Below are 12 crystals of space group Pm that contain nitrogen with their maximum zone-centre phonon frequency without LO shift and effective electron mass, all computed at the PBEsol level using the unnamed plane-wave code.

```
crystal     max. phonon at Γ, no LO shift (cm⁻¹)  electron mass (mₑ)
MgScGaSnN4                                676.99                0.22
Al2GaInN4                                 719.29                0.19
GaAl3N4                                   724.90                0.27
YAl2GaN4                                  732.14                0.26
Ga7BN8                                    784.56                0.21
GeSn2N4                                   830.62                0.14
SiGe5N8                                   935.88                0.29
Si4GePbN8                                 982.85                0.51
Si3Ge2SnN8                                989.15                0.35
Si5GeN8                                  1031.58                0.47
ZrSi3Ge2N8                               1048.52                0.56
ZrSi4GeN8                                1057.25                0.72
```

The highest maximum zone-centre phonon frequency without LO shift in the table belongs to ZrSi4GeN8 (1057.25 cm⁻¹), the lowest to MgScGaSnN4 (676.99 cm⁻¹). Crystals with a larger effective electron mass tend to have a higher maximum zone-centre phonon frequency without LO shift as well.

Compare MgScGaSnN4 and GeSn2N4: MgScGaSnN4 has the larger effective electron mass, 0.22 mₑ against 0.14 mₑ, yet its maximum zone-centre phonon frequency without LO shift of 676.99 cm⁻¹ is lower than the 830.62 cm⁻¹ found for GeSn2N4. Here too the tendency fails, for GaAl3N4 and Ga7BN8. GaAl3N4 has the larger effective electron mass (0.27 mₑ against 0.21 mₑ), and still its maximum zone-centre phonon frequency without LO shift is lower (724.90 cm⁻¹ against 784.56 cm⁻¹ for Ga7BN8). Averaged over the 6 entries that contain silicon, the maximum zone-centre phonon frequency without LO shift is 1007.54 cm⁻¹. For the rest it is 744.75 cm⁻¹.

Calculations of this kind do not show whether all of these crystals can be made, and some exist only on paper.